This table summarizes calculated values of density of states near the Fermi level and net spin moment per atom for 7 films with (100) faces. Each value comes from PBE, as implemented in Quantum ESPRESSO 7.5.

```
crystal       crystal structure    film  DOS within 0.2 eV of the Fermi level (states/eV per atom)  net moment per atom (μB)
IrSnO4(100)                Cmmm  13.3 Å                                                      0.467                      0.09
CoRuSi2(100)               P2_1   9.2 Å                                                      0.500                      0.00
FeCoB2(100)              Pmn2_1   4.5 Å                                                      0.633                      0.38
CoCu(100)                  C2/m  12.3 Å                                                      0.896                      0.84
FeNi(100)                  C2/m  12.3 Å                                                      1.023                      1.68
Fe3Ni2(100)                C2/m  11.6 Å                                                      1.048                      1.89
NiPd(100)                  C2/m  13.0 Å                                                      1.652                      0.56
```

In most cases, a crystal with a larger net spin moment per atom than another also has a higher density of states near the Fermi level. Among the departures from this tendency is FeNi(100). Its net spin moment per atom of 1.68 μB exceeds the 0.56 μB of NiPd(100), whereas its density of states near the Fermi level (1.023 states/eV per atom) is lower than the 1.652 states/eV per atom found for NiPd(100). The highest density of states near the Fermi level in the table belongs to NiPd(100) (1.652 states/eV per atom), and the lowest to IrSnO4(100) (0.467 states/eV per atom).